## Table of volume per atom, lattice parameter c, density and formation energy for crystals of space group I4/mcm that contain gallium

All 6 crystals of space group I4/mcm that contain gallium in the table were run through GPAW 26.7.0 with PBE to obtain their volume per atom, lattice parameter c, density and formation energy. Densities here are likely slightly too low, since PBE usually gives volumes slightly larger than measured.

| crystal | volume per atom (Å³) | c (Å) | density (g/cm³) | formation energy (eV/atom) |
|---|---|---|---|---|
| Hf2Ga | 20.0 | 5.2949 | 11.806 | -0.386 |
| GaTe | 28.5 | 6.7349 | 5.758 | -0.245 |
| ZnGa2 | 18.0 | 5.1863 | 6.311 | 0.019 |
| NaGaSe2 | 23.9 | 6.4544 | 4.361 | -0.844 |
| Ga2Au | 18.7 | 5.5947 | 9.959 | -0.150 |
| GaTlTe2 | 32.1 | 6.9128 | 6.835 | -0.368 |

As a rule, though with exceptions, the lattice parameter c is larger in crystals whose volume per atom is larger. Compared with Ga2Au, Hf2Ga has a larger volume per atom, 20.0 Å³ against 18.7 Å³, and nevertheless a smaller lattice parameter c, 5.2949 Å against 5.5947 Å. The largest lattice parameter c in the table belongs to GaTlTe2 (6.9128 Å), the smallest lattice parameter c to ZnGa2 (5.1863 Å).